Computed shear modulus and elastic constant C44 for crystals of two elements

For 9 crystals of two elements, the shear modulus and elastic constant C44 have been calculated with revPBE, using VASP 6.6.1. The results are collected in the table below.

| crystal | shear modulus (GPa) | C44 (GPa) |
|---|---|---|
| VC (rock salt) | 208 | 187.22 |
| TiC (rock salt) | 173 | 164.11 |
| ScN (rock salt) | 150 | 162.91 |
| TiN (rock salt) | 182 | 161.64 |
| ZrC (rock salt) | 158 | 149.74 |
| ZrN (rock salt) | 147 | 119.12 |
| TaZn2 (cubic Laves) | 90 | 86.76 |
| CoSi2 (fluorite) | 64 | 84.88 |
| HfZn2 (cubic Laves) | 56 | 56.62 |

On the whole, shear modulus and elastic constant C44 move in the same direction across the table, although individual crystals depart from this. The comparison of TiN with TiC runs against this tendency. Although the shear modulus of TiN is higher, at 182 GPa compared with 173 GPa, its elastic constant C44 of 161.64 GPa is lower than the 164.11 GPa of TiC. The highest elastic constant C44 in the table belongs to VC (187.22 GPa), the lowest to HfZn2 (56.62 GPa).